## The surface energy and mean nearest-neighbour distance of films that contain rhodium, as calculated

All values in the table come from MACE-MPA-0 calculations in MACE 0.3.16, and they cover the surface energy and mean nearest-neighbour distance of 14 films that contain rhodium.

| crystal | crystal structure | film | surface energy (J/m²) | mean nearest-neighbour distance (Å) |
|---|---|---|---|---|
| Pd2Rh(0001) | CdI2 type | 13.5 Å | 1.3 | 2.759 |
| Zr2Rh(101) | I4/mcm | 4.2 Å | 1.7 | 2.614 |
| CoRh(11-20) | R-3m | 6.5 Å | 2.3 | 2.511 |
| Rh2Ru5(100) | C2/m | 4.4 Å | 2.6 | 2.558 |
| Al6Co2RhRu3(100) | P2/m | 18.6 Å | 2.4 | 2.526 |
| TaAl5Rh4(110) | P4/mmm | 4.2 Å | 1.9 | 2.559 |
| RhGe(001) | Pnma | 6.5 Å | 1.4 | 2.462 |
| Al2NiRh(110) | P4/mmm | 6.2 Å | 1.6 | 2.503 |
| La2CdRh2(100) | P4/mbm | 3.8 Å | 0.8 | 2.650 |
| AlNiCuRh(110) | Pmm2 | 8.6 Å | 1.3 | 2.502 |
| RhB(10-10) | NiAs type | 8.7 Å | 2.6 | 2.099 |
| RhO2(110) | rutile | 9.5 Å | 0.8 | 1.963 |
| MgRh(110) | CsCl type | 6.5 Å | 1.5 | 2.678 |
| Fe2CoRh(001) | Cmcm | 4.1 Å | 2.0 | 2.427 |

Of all the crystals here, Pd2Rh(0001) has the largest mean nearest-neighbour distance (2.759 Å) and RhO2(110) the smallest (1.963 Å). The mean nearest-neighbour distance and the surface energy don't seem to be related in any clear way here. With 2.526 Å for Al6Co2RhRu3(100) and 2.502 Å for AlNiCuRh(110), the mean nearest-neighbour distance is close, but the surface energy comes out at 2.4 J/m² and 1.3 J/m² respectively.